**Point defects in crystals that contain indium: density of states near the Fermi level and change in volume per atom**

For 12 point defects in crystals that contain indium, the density of states near the Fermi level and change in volume per atom given below were obtained from PBEsol calculations carried out in SIESTA.

```
crystal,crystal structure,defect,DOS within 0.4 eV of the Fermi level (states/eV per atom),change in volume (%)
Ga2InBi3,P3m1,25% Sn,0.228,5.002
In2Pt,antifluorite,"Sn-doped, cell of 24 atoms",0.376,3.117
LiInO,Cmmm,"Pb-doped, −0.8% biaxial strain in the (110) plane, cell of 24 atoms",0.150,1.706
Zr2InC,P6_3/mmc,"25% Mg, −3% biaxial strain in the (0001) plane",0.497,1.264
In2SbP,R3m,14.3% S,0.114,1.188
V2InC,P6_3/mmc,"12.5% Cl, +1.5% biaxial strain in the (0001) plane",0.690,1.022
InAu3,Pmmn,12.5% Sn,0.288,0.377
KGa2In2,I4/mmm,10% Al,0.309,0.308
Li4La2InTl,R-3m,"Zn-doped, cell of 32 atoms",0.444,-0.734
AlInSbP,P3m1,11.1% Mg,0.125,-1.132
In3Pt2Sn,R3m,16.7% Ag,0.360,-1.825
In2Ag,I4/mcm,25% Cd,0.374,-2.367
```

The largest change in volume per atom in the table belongs to Ga2InBi3 with 25% Sn (5.002 %), the smallest change in volume per atom to In2Ag with 25% Cd (-2.367 %). The change in volume per atom shows no systematic dependence on the density of states near the Fermi level for these crystals. A similar density of states near the Fermi level does not imply a similar change in volume per atom: Sn-doped In2Pt and In2Ag with 25% Cd agree closely in density of states near the Fermi level (0.376 states/eV per atom and 0.374 states/eV per atom), yet their changes in volume per atom are 3.117 % and -2.367 %.